### Calculated density of states near the Fermi level, degree of spin polarisation near the Fermi level and longitudinal speed of sound of crystals with the rock-salt structure

Below, 7 crystals with the rock-salt structure are compared by their density of states near the Fermi level, degree of spin polarisation near the Fermi level and longitudinal speed of sound, each calculated with PBEsol as implemented in VASP 6.6.1.

\begin{tabular}{lrrr}
\hline
crystal & DOS within 0.2 eV of the Fermi level (states/eV per atom) & degree of spin polarisation (\%) & longitudinal speed of sound (km/s) \\
\hline
GdAs & 0.11 & 34.8 & 4.3 \\
GdS & 0.77 & 50.8 & 4.7 \\
CoS & 1.16 & 6.1 & 6.1 \\
EuO & 1.41 & 90.7 & 4.8 \\
EuS & 1.70 & 92.2 & 4.3 \\
EuSe & 1.82 & 93.8 & 3.7 \\
TbBi & 3.82 & 95.5 & 3.0 \\
\hline
\end{tabular}

Of all entries, CoS shows the highest longitudinal speed of sound, 6.1 km/s, and TbBi the lowest, 3.0 km/s. The longitudinal speed of sound and the degree of spin polarisation near the Fermi level tend to run counter to each other, with a higher longitudinal speed of sound generally accompanied by a lower degree of spin polarisation near the Fermi level.

Still, there are departures from the trend, such as EuO and GdAs. Here EuO has the higher longitudinal speed of sound, at 4.8 km/s against 4.3 km/s, while its degree of spin polarisation near the Fermi level is higher, at 90.7 % against 34.8 %. The series EuO 4.8 km/s, EuS 4.3 km/s, EuSe 3.7 km/s shows the longitudinal speed of sound dropping steadily as one element moves down its group. Of the crystals in the table, 3 contain sulfur. Their mean longitudinal speed of sound is 5.0 km/s, against 4.0 km/s for the others.